## Calculated density of states near the Fermi level and work function of films that contain silicon

Listed below are the density of states near the Fermi level and work function of 15 films that contain silicon. The numbers come from calculations with rVV10 as the method and VASP 6.6.1 as the code. All calculations start from structures that were relaxed earlier with PBEsol.

| crystal | crystal structure | film | DOS within 0.2 eV of the Fermi level (states/eV per atom) | work function (eV) |
|---|---|---|---|---|
| VSi2(0001) | P6_422 | 6.3 Å | 1.1 | 4.3 |
| LaNi2Si(11-20) | R-3m | 8.0 Å | 0.8 | 3.9 |
| TiPtSi2(010) | – | 11 Å, Si at the surface | 0.8 | 4.2 |
| Ti2AlPt2Si3(010) | – | 11 Å, Al at the surface | 0.7 | 4.3 |
| Ti2Pt2Si3Ge(010) | – | 11 Å, Ge at the surface | 0.7 | 4.2 |
| Mn2CdSi(110) | P4/mmm | 7.7 Å | 0.7 | 4.6 |
| ZrTiSi4(010) | Amm2 | 7.2 Å | 0.7 | 4.5 |
| ThCo2Si2(100) | I4/mmm | 8.0 Å | 0.6 | 4.2 |
| TiVSi4(010) | Amm2 | 6.9 Å | 0.5 | 4.7 |
| TaSiAs(100) | P4/nmm | 3.5 Å | 0.5 | 4.9 |
| MoSi2(001) | I4/mmm | 7.8 Å | 0.5 | 4.6 |
| NiSi(001) | Pmmn | 9.4 Å | 0.4 | 4.6 |
| W2MoSi6(001) | Fmmm | 20.4 Å | 0.3 | 4.5 |
| CoNiSi4(101) | P4/mmm | 12.3 Å | 0.3 | 5.0 |
| SiGeC(010) | Imm2 | 6.8 Å | 0.2 | 4.8 |

Of all crystals in the table, CoNiSi4(101) has the largest work function, at 5.0 eV, and LaNi2Si(11-20) the smallest, at 3.9 eV. In most pairs of crystals, the one with the higher density of states near the Fermi level has the smaller work function. Compare TiVSi4(010) with W2MoSi6(001): although TiVSi4(010) has the higher density of states near the Fermi level, 0.5 states/eV per atom as opposed to 0.3 states/eV per atom, its work function (4.7 eV) is larger than that of W2MoSi6(001) (4.5 eV). Splitting the table into the 3 crystals that contain platinum and the rest gives mean work function values of 4.2 eV and 4.5 eV.